Crystals of four elements: formation energy and minimum direct gap

The table lists the formation energy and minimum direct gap of 15 crystals of four elements, calculated with LDA in GPAW 26.7.0. Mean atomic masses come from the formulas, not from the calculations.

```
crystal     structure  formation energy (eV/atom)  minimum direct gap (eV)  mean atomic mass (u)
YZnAgP2          P3m1                       -0.74                      0.6                  64.8
K5AuSbP        P6_3mc                       -0.46                      0.7                  68.1
WSiGeO6            P2                       -2.11                      0.8                  42.3
Ba2TiSnO6      P4/mmm                       -3.03                      3.0                  53.7
Mg2Cd2SeS3       Pmm2                       -1.05                      1.6                  56.1
Ba2TiSi2O8       P4bm                       -3.31                      4.1                  39.0
V2ZnCdO7           C2                       -2.25                      2.5                  35.6
ZnIn2Se2S2       Cmm2                       -0.64                      0.9                  73.9
Os2P2NCl           Pc                       -0.11                      0.5                  82.0
YScTa2O8           P2                       -3.60                      4.2                  52.0
Sr2NbBiO6        Amm2                       -2.66                      1.3                  57.3
RbNaPb2I6      P4/mmm                       -1.06                      0.9                 128.4
ZrSiGe2O6      P4/mmm                       -2.18                      1.2                  36.1
MgPbSeS           R3m                       -0.95                      1.0                  85.6
ZnCu2SiTe4      I-42m                       -0.15                      0.3                  91.4
```

Where the formation energy is higher, the minimum direct gap is mostly smaller. Compare MgPbSeS and WSiGeO6: the formation energy is -0.95 eV/atom for MgPbSeS and -2.11 eV/atom for WSiGeO6, while the minimum direct gap is 1.0 eV and 0.8 eV. So the crystal with the higher formation energy here has the larger minimum direct gap.

The same holds for Mg2Cd2SeS3 and ZrSiGe2O6: although the formation energy of Mg2Cd2SeS3 is higher, at -1.05 eV/atom against -2.18 eV/atom for ZrSiGe2O6, the minimum direct gap of Mg2Cd2SeS3 is larger, at 1.6 eV against 1.2 eV. At 4.2 eV, the minimum direct gap of YScTa2O8 is the largest in the table. The smallest is that of ZnCu2SiTe4, at 0.3 eV. Averaged over the 7 crystals that contain oxygen, the minimum direct gap is 2.4 eV. For the rest it is 0.8 eV.